The mean nearest-neighbour distance, work function and density of states near the Fermi level of films that contain gold

Calculations with PBE in the unnamed code yield the mean nearest-neighbour distance, work function and density of states near the Fermi level for 9 films that contain gold. These values make up the table.

| crystal | crystal structure | film | mean nearest-neighbour distance (Å) | work function (eV) | DOS within 0.2 eV of the Fermi level (states/eV per atom) |
|---|---|---|---|---|---|
| Ti3Au(111) | Cu3Au type | 13.9 Å | 2.857 | 4.2 | 1.68 |
| Au2PbP2(110) | Cmcm | 9.5 Å | 2.427 | 4.5 | 0.34 |
| Zr2Au(100) | I4/mmm | 9.9 Å | 2.922 | 3.4 | 1.01 |
| CuAuSn2(010) | Imm2 | 16.0 Å | 2.672 | 4.4 | 0.46 |
| Au2Pd(001) | – | 12 Å, Au at the surface | 2.827 | 5.1 | 0.43 |
| Na2Au2GePb(010) | Cm | 9.3 Å | 2.763 | 3.7 | 0.35 |
| AuSn(10-10) | NiAs type | 11.5 Å | 2.842 | 4.2 | 0.52 |
| AuPdSnPb(11-20) | – | 8 Å, Pb at the surface | 2.770 | 4.1 | 0.66 |
| CuAuPd(001) | – | 12 Å, Cu at the surface | 2.659 | 4.4 | 0.40 |

- The density of states near the Fermi level ranges from 0.34 states/eV per atom for Au2PbP2(110) to 1.68 states/eV per atom for Ti3Au(111).
- The density of states near the Fermi level broadly follows the mean nearest-neighbour distance.
- The tendency does not hold for Zr2Au(100) and Ti3Au(111). Although the mean nearest-neighbour distance is larger for Zr2Au(100), at 2.922 Å compared with 2.857 Å, its density of states near the Fermi level of 1.01 states/eV per atom is lower than the 1.68 states/eV per atom of Ti3Au(111).
- Ti3Au(111) and AuSn(10-10) have nearly the same mean nearest-neighbour distance, 2.857 Å and 2.842 Å. Their densities of states near the Fermi level differ clearly, at 1.68 states/eV per atom and 0.52 states/eV per atom.